Calculated formation energy and volume per atom of crystals of space group I4/m

For 11 crystals of space group I4/m, the formation energy and volume per atom given here were calculated with PET-MAD-S 1.6, using UPET. The mean atomic mass is included for comparison. It follows from the formula and was not calculated.

```
crystal      formation energy (eV/atom)  volume per atom (Å³)  mean atomic mass (u)
Li4RhH4                           -0.44                   8.7                 14.97
Sc4AlN5                           -2.01                  10.7                 27.68
ZnCu4                             -0.07                  11.9                 63.91
Sc5PN4                            -1.93                  12.7                 31.18
PtIr4                              0.04                  14.4                192.79
ScAg4                             -0.19                  17.9                 95.29
Nb5Te4                            -0.45                  22.3                108.33
Sc5GeTe4                          -1.30                  24.7                 80.78
CdSn4Se5                          -0.46                  26.6                 98.21
Cs4Sn3PbI12                       -1.24                  47.9                130.89
Cs4SnPb3I12                       -1.31                  48.8                139.74
```

Taken as a whole, the table shows a tendency for the volume per atom to be larger in crystals whose mean atomic mass is higher. Not every pair follows the pattern. For PtIr4 and CdSn4Se5, the mean atomic masses are 192.79 u and 98.21 u, so PtIr4 has the higher mean atomic mass, yet the volumes per atom are 14.4 Å³ and 26.6 Å³, and the volume per atom of PtIr4 is the smaller one. Among the 3 crystals that contain tin, the volume per atom averages 41.1 Å³, while the others average 15.4 Å³.